# Overview of Young's modulus, effective hole mass and Poisson's ratio in crystals that contain boron

Each of the 6 crystals that contain boron in the table was calculated with PBE+D3(BJ) in VASP 6.6.1, and the columns give the resulting Young's modulus, effective hole mass and Poisson's ratio.

| crystal | Young's modulus (GPa) | hole mass (mₑ) | Poisson's ratio |
|---|---|---|---|
| AlB3PN3 (Pmm2) | 153.45 | 0.8 | 0.253 |
| B2PN (C2/m) | 156.83 | 0.5 | 0.227 |
| GaBP2 (R3m) | 195.84 | 0.3 | 0.200 |
| Al2GaB3As3N3 (P-62m) | 113.03 | 0.2 | 0.261 |
| AlGa2B3As3N3 (P-62m) | 110.03 | 0.2 | 0.261 |
| AlBAsN (P-6m2) | 116.07 | 0.2 | 0.260 |

The Poisson's ratio generally runs against the Young's modulus: a higher Young's modulus mostly comes with a lower Poisson's ratio. The mean Poisson's ratio is 0.227 among the 3 crystals that contain phosphorus and 0.261 among the others.